**Crystals that contain carbon: calculated elastic constant C11, minimum optical phonon frequency and maximum zone-centre phonon frequency without LO shift**

We report the elastic constant C11, minimum optical phonon frequency and maximum zone-centre phonon frequency without LO shift of 11 crystals that contain carbon. Every value results from a calculation with MACE-MPA-0 in MACE 0.3.16.

| crystal | structure | C11 (GPa) | min. optical phonon at Γ (cm⁻¹) | max. phonon at Γ, no LO shift (cm⁻¹) |
|---|---|---|---|---|
| Hf2Ta3C5 | I4/mmm | 635.15 | 94.9 | 618 |
| Ta2NbC3 | I4/mmm | 630.36 | 113.0 | 608 |
| Hf2WC3 | I4/mmm | 611.03 | 105.7 | 678 |
| HfTaNbC3 | I4mm | 601.56 | 124.4 | 632 |
| TaNb2CN2 | P3m1 | 550.45 | 111.8 | 530 |
| TaNbC2 | P-3m1 | 490.41 | 79.7 | 585 |
| Zr3CN2 | P-3m1 | 468.11 | 89.2 | 548 |
| TiAl2Mo3C2 | P3m1 | 318.91 | 76.2 | 579 |
| Ga2CO | P3m1 | 190.33 | 95.1 | 572 |
| Al5Ga5P2C6 | P3m1 | 186.08 | 38.6 | 708 |
| Si2GeSnC2 | P3m1 | 153.83 | 70.0 | 726 |

Hf2Ta3C5 has the highest elastic constant C11 in the table (635.15 GPa), and Si2GeSnC2 has the lowest elastic constant C11 (153.83 GPa). The minimum optical phonon frequency and the elastic constant C11 follow a common trend: where the minimum optical phonon frequency is higher, the elastic constant C11 is usually higher too. The trend does not hold for HfTaNbC3 and Hf2Ta3C5. Although the minimum optical phonon frequency of HfTaNbC3 is higher (124.4 cm⁻¹ against 94.9 cm⁻¹), its elastic constant C11 is lower (601.56 GPa against 635.15 GPa). Although the minimum optical phonon frequency of Hf2Ta3C5 (94.9 cm⁻¹) is close to that of Ga2CO (95.1 cm⁻¹), their elastic constant C11 differs clearly, at 635.15 GPa and 190.33 GPa. The 5 crystals that contain tantalum have a mean elastic constant C11 of 581.59 GPa, and the remaining ones a mean elastic constant C11 of 321.38 GPa.